Computed density, volume per atom and band gap for crystals that contain sulfur

For this table we took 8 crystals that contain sulfur and ran HSE06+D3(BJ) calculations in VASP 6.6.1 to get their density, volume per atom and band gap. Mean atomic mass was taken straight from the formula rather than from the calculations.

```
crystal	structure	density (g/cm³)	volume per atom (Å³)	band gap (eV)	mean atomic mass (u)
HgS	P3_221	8.418	22.947	2.09	116.3
InS	R3m	4.834	25.226	1.70	73.4
ZnS	P6_222	4.686	17.266	2.91	48.7
SnS2	P6_3mc	4.661	21.713	2.03	60.9
AgCSN	P2_1/m	3.792	18.169	3.10	41.5
As3PS6	Pm	3.574	20.821	1.20	44.8
SiS2	Ibam	2.213	23.064	3.77	30.7
CS2	rutile	1.599	26.346	3.79	25.4
```

As a tendency rather than a strict rule, the crystals with the higher mean atomic masses had the smaller band gaps. HgS and As3PS6 were among the cases that broke the trend. With 116.3 u, HgS had a mean atomic mass that was higher than the 44.8 u of As3PS6, and still its band gap of 2.09 eV was larger than the 1.20 eV of As3PS6. For band gap, the range ran from 1.20 eV for As3PS6 up to 3.79 eV for CS2.